Here we look at 10 films with (10-10) faces. For each one, the work function and density of states near the Fermi level were calculated with LDA, using SIESTA. These calculations start from crystal structures that had been relaxed with another method, namely r2SCAN.

```
crystal,crystal structure,film,work function (eV),DOS within 0.2 eV of the Fermi level (states/eV per atom)
HfTiN2(10-10),P-3m1,3.6 Å,3.095,0.51
CaCdPb(10-10),P-62m,13.3 Å,2.757,0.36
Pt2Si(10-10),P-62m,22.5 Å,5.207,0.25
CaAs(10-10),P-62m,18.0 Å,2.982,0.19
NiRuSi(10-10),P-62m,17.3 Å,5.078,1.09
MgZn2(10-10),P6_3/mmc,13.4 Å,3.658,0.32
CoCuSn2(10-10),P-3m1,10.3 Å,4.354,0.77
Hf2TiC3(10-10),P-3m1,8.3 Å,3.679,0.55
BaMg2(10-10),P6_3/mmc,17.0 Å,1.315,0.83
Ir3W(10-10),P6_3/mmc,9.5 Å,5.111,0.63
```

Sorting the table by density of states near the Fermi level does not put the work function into any recognisable order.